Here are calculated values for 10 crystals that contain silicon, covering minimum direct gaps, obtained with G0W0@PBE using VASP 6.6.1. The crystal structures were relaxed beforehand with r2SCAN. The mean atomic mass in the table is not a calculated result but follows directly from the formula.

<table>
<tr><th>crystal</th><th>structure</th><th>mean atomic mass (u)</th><th>minimum direct gap (eV)</th></tr>
<tr><td>Si3GeO8</td><td>P2/m</td><td>23.74</td><td>6.724</td></tr>
<tr><td>ZrSi2GeO8</td><td>P-1</td><td>29.00</td><td>4.626</td></tr>
<tr><td>SiGe3O8</td><td>C2/m</td><td>31.16</td><td>4.707</td></tr>
<tr><td>Si11Ge</td><td>C2</td><td>31.80</td><td>1.167</td></tr>
<tr><td>Rb2SiF6</td><td>Fm-3m</td><td>34.78</td><td>11.476</td></tr>
<tr><td>HfTi2SiO8</td><td>Pm</td><td>35.86</td><td>3.519</td></tr>
<tr><td>Si7Sn</td><td>P-4m2</td><td>39.41</td><td>0.824</td></tr>
<tr><td>ZnInSiN3</td><td>Cc</td><td>41.72</td><td>2.983</td></tr>
<tr><td>SiGe</td><td>Imm2</td><td>50.36</td><td>1.589</td></tr>
<tr><td>Ru4Si3Ge</td><td>R3</td><td>70.15</td><td>0.435</td></tr>
</table>

Of all the entries, Rb2SiF6 shows the largest minimum direct gap (11.476 eV) and Ru4Si3Ge the smallest (0.435 eV). The minimum direct gap and the mean atomic mass broadly run against each other here: where the first is larger, the second is usually lower. The trend breaks for Rb2SiF6 relative to ZrSi2GeO8, where a larger minimum direct gap (11.476 eV rather than 4.626 eV) comes with a mean atomic mass that is higher, namely 34.78 u rather than 29.00 u. A further case that does not fit is HfTi2SiO8 compared with Si11Ge: even with the larger minimum direct gap of the two, 3.519 eV against 1.167 eV, HfTi2SiO8 shows a higher mean atomic mass of 35.86 u, while Si11Ge sits at 31.80 u.